Results for crystals of three elements, degree of spin polarisation near the Fermi level and formation energy

Here are degree of spin polarisation near the Fermi level and formation energy for 8 crystals of three elements. Every value was calculated with PBEsol, using GPAW.

| crystal | degree of spin polarisation (%) | formation energy (eV/atom) |
|---|---|---|
| InCoCu (P6_3/mmc) | 42.47 | 0.158 |
| In2Co3Ni (Amm2) | 65.94 | 0.132 |
| CoNiCu (Cm) | 67.99 | 0.080 |
| NiCuPt (P3m1) | 61.92 | -0.008 |
| Fe2Ni5Pt (Cmmm) | 58.04 | -0.110 |
| Fe3PdB2 (Fmm2) | 17.70 | -0.194 |
| MnHSe2 (Cmcm) | 35.48 | -0.195 |
| MgCoO2 (P4/mmm) | 73.28 | -1.500 |

No clear trend links degree of spin polarisation near the Fermi level to formation energy in this set.